# Band gaps of crystals that contain zinc: calculated values

For 10 crystals that contain zinc I computed the band gaps with revPBE in GPAW 26.7.0. The table gives the results. All structures come from an earlier relaxation with LDA. Only the mean atomic mass is not a calculated quantity here, since it follows from the formula.

\begin{tabular}{lrr}
\hline
crystal & mean atomic mass (u) & band gap (eV) \\
\hline
Mn6ZnGeC2 (P4/mmm) & 49 & 0.0 \\
ZnCd2SeS2 (Cm) & 72 & 1.3 \\
MgZn2CdO4 (P4/mmm) & 41 & 0.3 \\
ZnCr6GeC2 (P4/mmm) & 47 & 0.0 \\
ZnCdHgS3 (Imm2) & 79 & 0.9 \\
Sr2ZnMoO6 (Fm-3m) & 43 & 2.0 \\
Ba2ZnMoO6 (Fm-3m) & 53 & 2.2 \\
ZnCo6GeC2 (P4/mmm) & 52 & 0.0 \\
BaSrZnMoO6 (F-43m) & 48 & 2.1 \\
ZnCdSe2 (R3m) & 84 & 1.0 \\
\hline
\end{tabular}

Taking the 3 crystals that contain molybdenum separately, I get a mean band gap of 2.1 eV. The other crystals average 0.5 eV. Knowing the mean atomic mass of a crystal here says little about its band gap.